The mean nearest-neighbour distance, formation energy and density of states near the Fermi level of crystals that contain niobium

This table holds calculated mean nearest-neighbour distance, formation energy and density of states near the Fermi level for 8 crystals that contain niobium. The method was PBEsol, run in Quantum ESPRESSO 7.5.

| crystal | structure | mean nearest-neighbour distance (Å) | formation energy (eV/atom) | DOS within 0.2 eV of the Fermi level (states/eV per atom) |
|---|---|---|---|---|
| NbCo2 | cubic Laves | 2.4831 | -0.1701 | 1.56 |
| Ta2Nb3As5 | R-3m | 2.5987 | -0.1751 | 0.79 |
| Nb2SiAs | P6_3/mmc | 2.5343 | -0.5099 | 0.40 |
| TiNbC2 | R-3m | 2.1780 | -0.8125 | 0.31 |
| HfNbC2 | I4_1/amd | 2.2581 | -0.8469 | 0.27 |
| Ta2NbVN4 | Pmm2 | 2.1568 | -1.3372 | 0.09 |
| Ti2Nb2CN3 | Cmmm | 2.1362 | -1.4040 | 0.39 |
| BaCaNb2O6 | Fm-3m | 2.1838 | -2.8939 | 0.25 |

In most pairs of crystals, the one with the higher density of states near the Fermi level also has the higher formation energy. Check Ti2Nb2CN3 and HfNbC2 for yourself. Ti2Nb2CN3 has the higher density of states near the Fermi level (0.39 states/eV per atom, against 0.27 states/eV per atom for HfNbC2), yet its formation energy (-1.4040 eV/atom) is lower than that of HfNbC2 (-0.8469 eV/atom). The density of states near the Fermi level is highest for NbCo2 and lowest for Ta2NbVN4. The values are 1.56 states/eV per atom and 0.09 states/eV per atom.